**Table of band gap and volume per atom for crystals that contain cadmium**

Listed here are 12 crystals that contain cadmium with their band gap and volume per atom. The values were calculated with PBEsol, using the unnamed plane-wave code.

```
crystal                    band gap (eV)  volume per atom (Å³)
ZnCdSi2O6 (R3)                       3.0                   9.8
Mg2CdO3 (P2_1/m)                     1.9                  10.6
ZnCdGe2O6 (R3)                       2.0                  10.6
AlGaIn2Cd2O8 (R3m)                   0.8                  12.5
RbCdF3 (cubic perovskite)            3.1                  17.2
Zn4CdS5 (R3m)                        1.5                  20.2
Mg2Zn2CdS5 (Imm2)                    2.0                  21.6
LiCdBi (P4/nmm)                      0.0                  22.8
Zn4CdTeSe4 (Imm2)                    0.6                  24.5
CdSe (R3m)                           0.5                  28.1
MgCd3Te4 (R3m)                       0.9                  34.0
Cd4HgTe5 (I-4)                       0.3                  34.2
```

In this table the largest volume per atom belongs to Cd4HgTe5 (34.2 Å³) and the smallest to ZnCdSi2O6 (9.8 Å³). There is a general tendency for the band gap to be smaller in crystals with a larger volume per atom. The tendency does not hold for Mg2Zn2CdS5 and AlGaIn2Cd2O8. With a volume per atom of 21.6 Å³, Mg2Zn2CdS5 exceeds AlGaIn2Cd2O8 (12.5 Å³), while its band gap of 2.0 eV is larger than the 0.8 eV of AlGaIn2Cd2O8. Another exception concerns MgCd3Te4 and LiCdBi. Of the two, MgCd3Te4 has the larger volume per atom, 34.0 Å³ as opposed to 22.8 Å³, whereas its band gap is larger: 0.9 eV for MgCd3Te4 and 0.0 eV for LiCdBi. Splitting the table gives a mean volume per atom of 10.9 Å³ for the 4 crystals that contain oxygen and of 25.3 Å³ for all others.